Young's modulus and minimum optical phonon frequency computed for crystals of space group P2/m that contain molybdenum

The following table gives calculated values of Young's modulus and minimum optical phonon frequency for 15 crystals of space group P2/m that contain molybdenum. All calculations used PET-OMat-S and were run in UPET 0.3.1.

| crystal | Young's modulus (GPa) | min. optical phonon at Γ (cm⁻¹) |
|---|---|---|
| WMoSO9 | 284 | −707.6 |
| CrMoC2S2 | 201 | −342.0 |
| Nb7MoN8 | 233 | −212.3 |
| ZrNbMo2N4 | 437 | −182.6 |
| NbMo3N4 | 509 | −118.1 |
| NbCrMo2N4 | 474 | −101.7 |
| ZrHf2MoN4 | 309 | −98.5 |
| ZrNb2MoN4 | 396 | −89.3 |
| HfNb2MoN4 | 409 | −81.0 |
| TiNb2MoN4 | 423 | 37.7 |
| WMo7 | 300 | 102.6 |
| HfTi2MoC4 | 448 | 129.7 |
| ZrW2Mo | 195 | 131.7 |
| WMo3 | 313 | 133.6 |
| W3MoSi8 | 381 | 137.9 |

The Young's modulus is highest for NbMo3N4 and lowest for ZrW2Mo, at 509 GPa and 195 GPa respectively. Knowing the Young's modulus of a crystal in this table says little about its minimum optical phonon frequency. The series TiNb2MoN4 423 GPa, ZrNb2MoN4 396 GPa, HfNb2MoN4 409 GPa varies only one element down a group of the periodic table. The Young's modulus does not move consistently in either direction. Negative entries in the phonon table are to be read as imaginary frequencies. An imaginary frequency indicates that the structure, as given, is not stable.